Point defects in crystals that contain manganese: change in volume per atom and distance to the site's neighbours

What follows is a table of change in volume per atom and distance to the site's neighbours for 8 point defects in crystals that contain manganese, computed with PBE in VASP.

| crystal | crystal structure | defect | change in volume (%) | mean distance to neighbours (Å) |
|---|---|---|---|---|
| MnCrTl2Cl6 | P4/mmm | 16.7% O | -9.618 | 2.18 |
| Rb3Mn2Cl7 | I4/mmm | 14.3% O | -7.927 | 1.84 |
| Mn3Zn2O8 | P6_3mc | Al-doped, cell of 26 atoms | -2.098 | 1.82 |
| MnS2 | Pa-3 | 25% Fe | -1.409 | 2.27 |
| Mn2BiSb | P-6m2 | 25% Pb | -0.725 | 2.83 |
| MnFe2Ni2 | I4mm | 10% Co | 0.028 | 2.46 |
| Mn3Co3Si2 | R-3m | 16.7% Cu | 1.854 | 2.46 |
| MnGa4 | Im-3m | Mo-doped, cell of 30 atoms | 2.383 | 2.52 |

- There is a tendency for distance to the site's neighbours and change in volume per atom to rise together: where the distance to the site's neighbours is larger, the change in volume per atom is usually larger too.
- Compare MnCrTl2Cl6 with 16.7% O with Al-doped Mn3Zn2O8: MnCrTl2Cl6 with 16.7% O has the larger distance to the site's neighbours, 2.18 Å against 1.82 Å, while its change in volume per atom of -9.618 % is smaller than the -2.098 % of Al-doped Mn3Zn2O8.
- The largest distance to the site's neighbours in the table belongs to Mn2BiSb with 25% Pb at 2.83 Å, and the smallest to Al-doped Mn3Zn2O8 at 1.82 Å.
- With distance to the site's neighbours values of 1.84 Å and 1.82 Å, Rb3Mn2Cl7 with 14.3% O and Al-doped Mn3Zn2O8 are nearly matched, whereas their change in volume per atom comes out at -7.927 % and -2.098 %.